For this part of the report we calculated the work function and density of states near the Fermi level of 11 films that contain titanium using PBE in CP2K, and the results are collected in the table. Before these calculations, the crystal structures had been relaxed with PBEsol.

| crystal | crystal structure | film | work function (eV) | DOS within 0.2 eV of the Fermi level (states/eV per atom) |
|---|---|---|---|---|
| TiPt3(111) | Cu3Au type | 6.8 Å | 5.18 | 0.67 |
| Hf3Ti2C5(001) | – | 12 Å, Ti at the surface | 4.81 | 0.17 |
| HfTiW2O8(010) | Cmmm | 10.3 Å | 4.65 | 0.52 |
| LiTiS2(10-10) | P-3m1 | 14.7 Å | 4.63 | 0.52 |
| TiRu2(001) | I4_1/amd | 17.6 Å | 4.53 | 1.23 |
| TiNbSi3Ge(100) | C2 | 4.2 Å | 4.45 | 0.48 |
| ZrTiSi4(010) | Amm2 | 7.2 Å | 4.40 | 0.63 |
| TiTaVC3(110) | I4mm | 8.6 Å | 3.90 | 0.35 |
| TiTaCN(11-20) | R3m | 4.6 Å | 3.88 | 0.47 |
| Ti2N(001) | rutile | 4.5 Å | 3.22 | 1.04 |
| Ti3CN2(001) | Immm | 13.5 Å | 2.91 | 0.38 |

Of all the crystals in the table, TiPt3(111) has the largest work function (5.18 eV) and Ti3CN2(001) the smallest (2.91 eV). For these crystals, the density of states near the Fermi level does not follow the work function in any obvious way. Although TiRu2(001) and TiNbSi3Ge(100) are very close in work function, at 4.53 eV and 4.45 eV, their densities of states near the Fermi level of 1.23 states/eV per atom and 0.48 states/eV per atom are far apart. We split the table into the 3 crystals that contain nitrogen and the others. The mean work function is 3.34 eV for the first group and 4.57 eV for the second.